You'll find 7 crystals of three elements listed below together with their bulk modulus and elastic constant C13, each calculated with r2SCAN+D3(BJ) using GPAW 26.7.0.

```
crystal   structure  bulk modulus (GPa)  C13 (GPa)
Ga2TeSe        P3m1                28.4       10.0
HfPtS4         P3m1                44.6       13.9
SnSeS         P-3m1                34.5       12.1
Al3As2P        P3m1                83.1       42.1
Li3BrCl2     I4/mmm                34.9       19.6
LaAlTe3        P3m1                26.3       13.9
Zn2SeS        P-4m2                75.4       61.8
```

Of all the crystals here, Al3As2P has the highest bulk modulus (83.1 GPa) and LaAlTe3 the lowest (26.3 GPa). There is a general tendency for the elastic constant C13 to be higher where the bulk modulus is higher. There are exceptions, such as SnSeS compared with LaAlTe3. The bulk modulus is higher for SnSeS, at 34.5 GPa rather than 26.3 GPa, and yet the elastic constant C13 is lower, at 12.1 GPa rather than 13.9 GPa.